Each row of the table corresponds to one of 10 point defects in crystals that contain sulfur and gives its gap between filled and empty levels and maximum shift of a host atom. The values were calculated with PBE+D3(BJ) using Quantum ESPRESSO.

| crystal | crystal structure | defect | gap between filled and empty levels (eV) | max. shift of a host atom (Å) |
|---|---|---|---|---|
| Bi4Te3S3 | R3m | Bi-on-S antisite (site 3 of 3), cell of 30 atoms | 0.000 | 0.157 |
| CuBiSCl2 | Cmcm | Bi-on-S antisite, cell of 30 atoms | 0.000 | 0.812 |
| AlPS4 | P222 | P vacancy (site 2 of 2), cell of 23 atoms | 0.022 | 0.772 |
| In4Se3S | P3m1 | S vacancy, cell of 31 atoms | 0.415 | 0.261 |
| Ga2In2Se3S | R3m | Ga-on-In antisite (site 1 of 2), cell of 32 atoms | 0.430 | 0.168 |
| In2SeS | R3m | Se-on-S antisite, cell of 28 atoms | 0.460 | 0.044 |
| GaIn3Se3S | P3m1 | Se vacancy (site 1 of 3), cell of 31 atoms | 0.470 | 0.288 |
| SnS2 | P6_3mc | S-on-Sn antisite, cell of 24 atoms | 0.884 | 0.171 |
| Al4Se3S | P3m1 | Se interstitial, cell of 33 atoms | 1.062 | 0.865 |
| GaInS2 | R3m | O interstitial, cell of 29 atoms | 1.244 | 0.553 |

The maximum shifts of a host atom do not follow the gaps between filled and empty levels in any clear way across this set. The 5 crystals that contain indium have a mean maximum shift of a host atom of 0.263 Å, compared with 0.555 Å for the rest.